### Crystals that contain gallium: transverse speed of sound, bulk modulus, mean nearest-neighbour distance and Young's modulus

The table below gives calculated values of the transverse speed of sound, bulk modulus, mean nearest-neighbour distance and Young's modulus for 11 crystals that contain gallium. All calculations used PET-OMAD-S as implemented in UPET 0.3.1.

```
crystal      structure  transverse speed of sound (km/s)  bulk modulus (GPa)  mean nearest-neighbour distance (Å)  Young's modulus (GPa)
Sc6GaN7           R-3m                               5.2              191.53                               2.2102                 316.61
Ga2Ru             Fddd                               3.0              165.30                               2.5512                 215.14
Ga2O3             C2/m                               3.5              165.26                               1.8681                 191.22
AlGaIn3N5           Cm                               3.2              150.38                               1.9873                 173.28
YAlGaInN4           Cm                               2.9              140.10                               1.9767                 123.92
Mg2AlGaAu4       P-6m2                               1.9              102.97                               2.6911                 105.08
GaIn5As3P3          Cm                               2.4               60.02                               2.5185                  73.74
Al3GaInSb5          Cm                               2.3               48.76                               2.6709                  65.85
AlGaH6            Imma                               4.0               29.34                               1.7339                  64.40
AlGa2In2Sb5       C222                               2.1               44.06                               2.6927                  59.17
AlGa2In3Sb6         C2                               2.1               43.48                               2.7050                  58.68
```

Among the crystals listed, the highest transverse speed of sound is found for Sc6GaN7, at 5.2 km/s, while Mg2AlGaAu4 has the lowest, at 1.9 km/s. Across the table, mean nearest-neighbour distance and transverse speed of sound broadly move in opposite directions. For Sc6GaN7 and Ga2O3, the trend does not hold: the mean nearest-neighbour distance is 2.2102 Å for Sc6GaN7 and 1.8681 Å for Ga2O3, whereas the transverse speed of sound is 5.2 km/s and 3.5 km/s, respectively, so the transverse speed of sound of Sc6GaN7 is higher. Separating the 3 crystals that contain nitrogen from the rest gives mean transverse speeds of sound of 3.8 km/s and 2.7 km/s, respectively.